This table brings together the band gaps of 8 crystals that contain silicon. The numbers come from calculations with TPSS in VASP. The geometries used here come from an earlier relaxation with PBE. The mean atomic mass in the table is not a calculated result but follows directly from each formula.

```
crystal,structure,mean atomic mass (u),band gap (eV)
TiIr3Si3Ge,Pm,98,0.000
SiSn2C,R3m,69,0.000
Zr2VRu3Si3,Amm2,69,0.000
Hf3SiO8,C2/m,58,2.847
Nb2SiN,P4/mmm,57,0.000
Cs2NaLiSiO4,P1,43,3.538
SiS2,I-42d,31,3.434
Si3N4,P6_3/m,20,4.378
```

There is a general tendency for a larger band gap to come with a lower mean atomic mass, with some exceptions. Not every crystal fits, though. Hf3SiO8 has a band gap of 2.847 eV against 0.000 eV for Nb2SiN, but its mean atomic mass, at 58 u, is higher than the 57 u of Nb2SiN.